Crystals that contain nitrogen: calculated volume per atom and formation energy

We report the volume per atom and formation energy of 17 crystals that contain nitrogen. All values were obtained from PBEsol calculations performed with Quantum ESPRESSO.

```
crystal	structure	volume per atom (Å³)	formation energy (eV/atom)
YN	P6_3/mmc	16.8	-1.759
Li4PC2N3	Amm2	14.4	-0.476
ZnAgN	half-Heusler	13.1	0.730
ScInN2	P2/m	11.8	-0.941
Zr2Hf2CN3	C2/m	11.8	-1.759
Ge2SiN4	Pm	11.7	-0.527
Sc4InN5	Immm	11.4	-1.637
Zr2TiN3	I4/mmm	11.1	-1.915
Zr2TiN3	P2/m	11.0	-1.916
Hf2TiNbN4	Pmmm	10.7	-1.758
Hf3Ti2N5	I4/mmm	10.7	-1.933
Hf2W3N5	I4/mmm	10.6	-0.782
HfTi2N3	R32	10.3	-1.578
Nb2VCN2	P-3m1	10.0	-0.989
Ta2VN3	R32	9.9	-1.356
V2W2CN3	Pmm2	9.4	-0.668
Li3FeN2	Ibam	8.6	-0.498
```

The present results reveal no clear association between formation energy and volume per atom. For the 3 entries that contain vanadium, the mean volume per atom amounts to 9.8 Å³, as against 11.7 Å³ for the rest.

It should be borne in mind that such calculations do not indicate whether every crystal listed can be made. Some are known only on paper.